### Calculated minimum direct gap and mean nearest-neighbour distance of films that contain hafnium

The minimum direct gap and mean nearest-neighbour distance shown below were not measured but calculated, with PBE in CP2K, for 10 films that contain hafnium.

| crystal | crystal structure | film | minimum direct gap (eV) | mean nearest-neighbour distance (Å) |
|---|---|---|---|---|
| HfO2(001) | Pbca | 5.0 Å | 3.39 | 1.9978 |
| ZrHfO4(001) | P2_1/c | 8.0 Å | 3.35 | 2.0180 |
| BaHfS3(11-20) | P3m1 | 4.4 Å | 2.85 | 2.5019 |
| HfTiO4(100) | C2 | 9.7 Å | 3.02 | 1.8883 |
| CaHfTeO2(100) | I4mm | 7.6 Å | 1.25 | 2.2361 |
| HfC(110) | zinc blende | 7.1 Å | 0.38 | 2.1032 |
| HfSnS4(110) | Imma | 10.4 Å | 0.96 | 2.4781 |
| HfSnO4(001) | P2/c | 10.6 Å | 1.90 | 2.0577 |
| Hf3S2O4(001) | – | 8 Å, S at the surface | 2.19 | 2.1163 |
| HfSiO4(110) | F-43m | 8.7 Å | 0.79 | 1.6735 |

The minimum direct gap and the mean nearest-neighbour distance do not seem to follow each other in any clear way for the crystals listed. Of all the crystals listed, HfO2(001) has the largest minimum direct gap (3.39 eV) and HfC(110) the smallest (0.38 eV).